I calculated the minimum direct gap and effective electron mass of 8 crystals of two elements with rSCAN in VASP 6.6.1 and list the results in the table below. All structures were relaxed with PBE+D3(BJ) prior to the calculations reported here. The mean atomic mass in the table is not a result of the calculations but follows directly from each formula.

| crystal | structure | minimum direct gap (eV) | mean atomic mass (u) | electron mass (mₑ) |
|---|---|---|---|---|
| MoS2 | R3m | 1.87 | 53.4 | 0.608 |
| SnO | Pmn2_1 | 2.19 | 67.4 | 0.319 |
| InS | C2/m | 1.80 | 73.4 | 0.272 |
| InSe | P-6m2 | 0.70 | 96.9 | 0.101 |
| InSe | C2/m | 1.37 | 96.9 | 0.213 |
| BiBr3 | P-31m | 2.92 | 112.2 | 0.518 |
| WSe2 | P6_3/mmc | 1.67 | 113.9 | 0.450 |
| InTe | C2/m | 0.45 | 121.2 | 0.095 |

As a rule, though not without exceptions, the crystals with a larger minimum direct gap are also those whose effective electron mass is larger. An exception: SnO has a larger minimum direct gap than MoS2 (2.19 eV against 1.87 eV), yet its effective electron mass of 0.319 mₑ is smaller than the 0.608 mₑ of MoS2. Of all entries, MoS2 has the largest effective electron mass (0.608 mₑ) and InTe the smallest (0.095 mₑ).